Volume per atom and density of states near the Fermi level of crystals that contain silicon

The following table brings together 10 crystals that contain silicon, with volume per atom and density of states near the Fermi level for each, as calculated with PBEsol in the program VASP.

```
crystal,structure,volume per atom (Å³),DOS within 0.2 eV of the Fermi level (states/eV per atom)
Si3Sn2C,Imm2,20.10,0.14
NbSiC2,P-3m1,11.58,0.20
TiPt6Si2,P-62m,14.79,0.26
CoPtSi2,P2_1,12.43,0.39
CoRu2Si6,P-3m1,13.99,0.42
NiRu3Si4,Pm,12.96,0.42
VPdPt2Si2Ge2,Pm,15.12,0.56
Ti2Ni2Si3Ge,Pm,13.58,0.57
TiMoSi,Fmmm,14.55,0.84
La2MnFeSi2,P-4m2,19.44,1.05
```

The volume per atom spans a range from 11.58 Å³ for NbSiC2 up to 20.10 Å³ for Si3Sn2C. The density of states near the Fermi level and the volume per atom show no clear connection in this table.

Calculations like these do not establish that every crystal listed can be made, and some exist only as theoretical proposals.